The following table gives the maximum zone-centre phonon frequency without LO shift, static permittivity and refractive index for 15 crystals of two elements. The values are results of r2SCAN calculations run in the unnamed plane-wave code. Mean atomic masses are also listed. They follow from the formula of each crystal rather than from the calculations.

\begin{tabular}{lrrrrr}
\hline
crystal & structure & max. phonon at Γ, no LO shift (cm⁻¹) & static relative permittivity & mean atomic mass (u) & long-wavelength refractive index \\
\hline
La2Se3 & P-3m1 & 174.2 & 19.34 & 103 & 2.6 \\
CdS & zinc blende & 228.0 & 9.09 & 72 & 2.3 \\
La2S3 & P-3m1 & 264.9 & 18.74 & 75 & 2.5 \\
ZnS & P6\_3mc & 340.5 & 8.46 & 49 & 2.3 \\
SiSe2 & P3\_221 & 437.4 & 9.42 & 62 & 2.6 \\
La2O3 & P-3m1 & 441.5 & 26.07 & 65 & 2.1 \\
AlN & rock salt & 466.8 & 17.85 & 20 & 2.2 \\
SiS2 & P3\_221 & 544.2 & 8.24 & 31 & 2.3 \\
TiO2 & I4\_1/amd & 630.9 & 46.80 & 27 & 2.5 \\
ZrO2 & P4\_2/nmc & 646.9 & 55.85 & 41 & 2.3 \\
GeC & P6\_3mc & 784.9 & 10.54 & 42 & 2.8 \\
GeO2 & rutile & 855.1 & 12.86 & 35 & 2.0 \\
Al4C3 & R-3m & 883.5 & 15.91 & 21 & 2.7 \\
SiC & P6\_3mc & 929.2 & 9.96 & 20 & 2.6 \\
SiO2 & rutile & 957.3 & 10.56 & 20 & 1.8 \\
\hline
\end{tabular}

Crystals with a higher mean atomic mass tend to have a lower maximum zone-centre phonon frequency without LO shift, although the relation is not strict. Against this tendency, GeO2 has a higher mean atomic mass than AlN (35 u and 20 u) but a higher maximum zone-centre phonon frequency without LO shift (855.1 cm⁻¹ and 466.8 cm⁻¹). The 3 crystals that contain carbon have a mean maximum zone-centre phonon frequency without LO shift of 865.9 cm⁻¹, compared with 499.0 cm⁻¹ for the remaining ones.